For this report, 12 crystals of space group R3m that contain oxygen were studied. Their maximum zone-centre phonon frequency without LO shift and minimum optical phonon frequency, as calculated with PET-MAD-S 1.6 in UPET, are shown in the table.

| crystal | max. phonon at Γ, no LO shift (cm⁻¹) | min. optical phonon at Γ (cm⁻¹) |
|---|---|---|
| ScZnAlO4 | 792.9 | 97 |
| MgGaInO4 | 667.9 | 104 |
| ZnAlInO4 | 775.4 | 78 |
| HfSiSn2O8 | 1092.6 | −155 |
| InGaZnO4 | 644.8 | 91 |
| LiNbO3 | 708.0 | 155 |
| WSiSn2O8 | 1099.9 | −118 |
| SiGeSn2O8 | 1121.6 | −179 |
| Zn3AlInO6 | 716.4 | 55 |
| ZnAlGaO4 | 749.7 | 110 |
| NaNbO3 | 615.1 | 94 |
| KNbO3 | 568.5 | 187 |

Crystals with a higher maximum zone-centre phonon frequency without LO shift mostly have a lower minimum optical phonon frequency, although this is a tendency and not a strict rule. ZnAlGaO4 and InGaZnO4 go against this tendency. ZnAlGaO4 has the higher maximum zone-centre phonon frequency without LO shift of the two (749.7 cm⁻¹ against 644.8 cm⁻¹), but its minimum optical phonon frequency (110 cm⁻¹) is higher than that of InGaZnO4 (91 cm⁻¹). The same kind of deviation appears for ScZnAlO4 and Zn3AlInO6. The maximum zone-centre phonon frequency without LO shift of ScZnAlO4 is higher (792.9 cm⁻¹ against 716.4 cm⁻¹), while its minimum optical phonon frequency, 97 cm⁻¹, is higher than the value of 55 cm⁻¹ for Zn3AlInO6. Looking at the minimum optical phonon frequency, the two ends of the range are KNbO3 with 187 cm⁻¹ and SiGeSn2O8 with −179 cm⁻¹. Some of the phonon frequencies in the table are listed as negative numbers. These represent imaginary frequencies, and they show that the structure is not stable in the form given here.